Computed substitution energy, change in volume per atom and distance to the site's neighbours for oxygen-doped crystals

For 6 oxygen-doped crystals, the substitution energy, change in volume per atom and distance to the site's neighbours were calculated with PBE+D3(BJ) using VASP. The results are tabulated below.

```
crystal	crystal structure	defect	substitution energy (eV)	change in volume (%)	mean distance to neighbours (Å)
ZrNCl	R-3m	O-doped, cell of 24 atoms	1.0	-0.92	2.40
SnS2	P6_3mc	O-doped, cell of 24 atoms	-1.1	-1.56	2.21
WMoP2Cl2	P3m1	O-doped, cell of 24 atoms	-1.4	-1.20	2.04
Si3N4	P6_3/m	O-doped, cell of 28 atoms	1.2	0.73	1.80
SiS2	Ibam	O-doped, cell of 36 atoms	-2.4	-0.95	1.68
B3PN2	R32	O-doped, cell of 36 atoms	-0.2	-0.40	1.47
```

The table showed a tendency for the substitution energy to be higher in crystals whose change in volume per atom was larger. One case ran the other way: O-doped SiS2, with the larger change in volume per atom (-0.95 % against -1.56 % for O-doped SnS2), had a substitution energy of -2.4 eV, lower than the -1.1 eV of O-doped SnS2. For the 3 crystals that contain nitrogen, the mean change in volume per atom came to -0.20 %. For the remaining crystals it came to -1.24 %. The defects were neutral. Their energies were taken with atoms exchanged with the pure elements.